**Calculated formation energy and mean nearest-neighbour distance of crystals that contain selenium**

For this entry we calculated the formation energy and mean nearest-neighbour distance of 16 crystals that contain selenium, using PET-OMat-S+D3(BJ) as implemented in UPET.

| crystal | formation energy (eV/atom) | mean nearest-neighbour distance (Å) |
|---|---|---|
| Te5Se (C2) | −0.01 | 2.79 |
| Sb2As2Te3SeS2 (P-1) | −0.14 | 2.63 |
| Bi3Te2Se (P3m1) | −0.22 | 3.03 |
| GaTlTeSe (P3m1) | −0.22 | 2.67 |
| WTeSe (R3m) | −0.29 | 2.61 |
| Bi6Te3Se4S2 (Cm) | −0.32 | 2.90 |
| Al2TeSe (Cm) | −0.45 | 2.52 |
| AlGa4In3Se8 (P3m1) | −0.53 | 2.54 |
| Ga3InSe4 (Pm) | −0.53 | 2.50 |
| ScSb3Te2Se4 (Cm) | −0.58 | 2.81 |
| AlGa2In3Se3S3 (Cm) | −0.58 | 2.49 |
| AlAgSeS (I2_12_12_1) | −0.69 | 2.36 |
| Zn2BeSe2S (Imm2) | −0.75 | 2.29 |
| WMoSe2S2 (Cm) | −0.79 | 2.44 |
| Mg5ZnHg2Se4S4 (P1) | −0.97 | 2.45 |
| Mg5PbSe4S2 (Cm) | −1.13 | 2.53 |

The mean nearest-neighbour distance ranges from 2.29 Å for Zn2BeSe2S up to 3.03 Å for Bi3Te2Se. There is a rough trend in the table: a higher formation energy mostly comes with a larger mean nearest-neighbour distance. Take Sb2As2Te3SeS2 (formation energy −0.14 eV/atom, mean nearest-neighbour distance 2.63 Å) and Bi6Te3Se4S2 (formation energy −0.32 eV/atom, mean nearest-neighbour distance 2.90 Å). The first has the higher formation energy, but its mean nearest-neighbour distance is smaller, which goes against the trend.